**Overview of volume per atom, maximum atomic spin moment and formation energy in crystals that contain vanadium**

Below are the volume per atom, maximum atomic spin moment and formation energy of 8 crystals that contain vanadium. Every value was computed with r2SCAN using VASP.

```json
[
  {"crystal": "Ti3VO8", "structure": "Immm", "volume per atom (Å³)": 10.29, "max. spin moment of an atom (μB)": 1.0, "formation energy (eV/atom)": -3.1704},
  {"crystal": "Sr2VO4", "structure": "I4/mmm", "volume per atom (Å³)": 13.13, "max. spin moment of an atom (μB)": 1.0, "formation energy (eV/atom)": -3.0824},
  {"crystal": "NbVO4", "structure": "P-42_1m", "volume per atom (Å³)": 11.01, "max. spin moment of an atom (μB)": 1.8, "formation energy (eV/atom)": -2.8722},
  {"crystal": "VO2", "structure": "P4_2/mnm", "volume per atom (Å³)": 9.65, "max. spin moment of an atom (μB)": 1.1, "formation energy (eV/atom)": -2.6670},
  {"crystal": "LiVPO5", "structure": "Aem2", "volume per atom (Å³)": 10.82, "max. spin moment of an atom (μB)": 1.0, "formation energy (eV/atom)": -2.5934},
  {"crystal": "VSnS4", "structure": "Cmmm", "volume per atom (Å³)": 20.66, "max. spin moment of an atom (μB)": 1.4, "formation energy (eV/atom)": -0.5948},
  {"crystal": "V2CoNi2Si4", "structure": "P3m1", "volume per atom (Å³)": 13.33, "max. spin moment of an atom (μB)": 0.8, "formation energy (eV/atom)": -0.1985},
  {"crystal": "TiV3Mo8", "structure": "P-4m2", "volume per atom (Å³)": 16.37, "max. spin moment of an atom (μB)": 1.3, "formation energy (eV/atom)": 0.2590}
]
```

Across these crystals, the maximum atomic spin moment and the volume per atom do not appear to be related in any obvious way. Of all the entries, NbVO4 comes out with the largest maximum atomic spin moment (1.8 μB) and V2CoNi2Si4 with the smallest maximum atomic spin moment (0.8 μB).